Table of elastic constant C12 and lattice parameter a for crystals of space group R-3m that contain copper

This table covers 6 crystals of space group R-3m that contain copper. For each it gives elastic constant C12 and lattice parameter a, as calculated with HSE06 using the unnamed code.

| crystal | C12 (GPa) | a (Å) |
|---|---|---|
| InCuO2 | 80.18 | 3.31 |
| AlGaCu2O4 | 86.79 | 2.92 |
| YCuO2 | 65.92 | 3.53 |
| CuScO2 | 70.65 | 3.22 |
| Ti3Co4Cu | 154.42 | 4.08 |
| CuBiO2 | 70.04 | 3.70 |

The elastic constant C12 is highest for Ti3Co4Cu (154.42 GPa) and lowest for YCuO2 (65.92 GPa). Knowing the elastic constant C12 of a crystal here says little about its lattice parameter a.